### Data brief on crystals of space group P4/mbm: minimum direct gaps

For 16 crystals of space group P4/mbm, I give the minimum direct gaps below. These are calculated values, obtained with HSE06@PBE as implemented in GPAW. I used structures that had already been relaxed with PBE. I took the mean atomic mass from the formula, not from the calculations.

| crystal | mean atomic mass (u) | minimum direct gap (eV) |
|---|---|---|
| GaTlTeSe | 120.17 | 1.112 |
| SrSnO3 | 50.87 | 3.353 |
| NaNbO3 | 32.78 | 3.806 |
| LiNbO3 | 29.57 | 3.981 |
| Li2HCl | 12.58 | 4.079 |
| Sr2ZrSnO6 | 48.12 | 4.303 |
| Sr2HfSnO6 | 56.84 | 4.309 |
| KSrI3 | 101.48 | 4.324 |
| Na2HCl | 20.61 | 4.345 |
| Rb2HCl | 51.85 | 4.441 |
| LiTaO3 | 47.18 | 4.532 |
| Rb2BrF | 67.46 | 4.679 |
| K2HCl | 28.66 | 4.902 |
| KSrBr3 | 73.29 | 5.047 |
| Sr2ZrHfO6 | 54.09 | 5.684 |
| KSrCl3 | 46.61 | 6.000 |

The largest minimum direct gap in the table belongs to KSrCl3, at 6.000 eV, and the smallest to GaTlTeSe, at 1.112 eV. In this table, the mean atomic mass and the minimum direct gap show no clear relation. Down the group, the minimum direct gap drops step by step: KSrCl3 6.000 eV, KSrBr3 5.047 eV, KSrI3 4.324 eV. Averaged over the 4 crystals that contain potassium, the minimum direct gap is 5.068 eV, against 4.052 eV for the rest.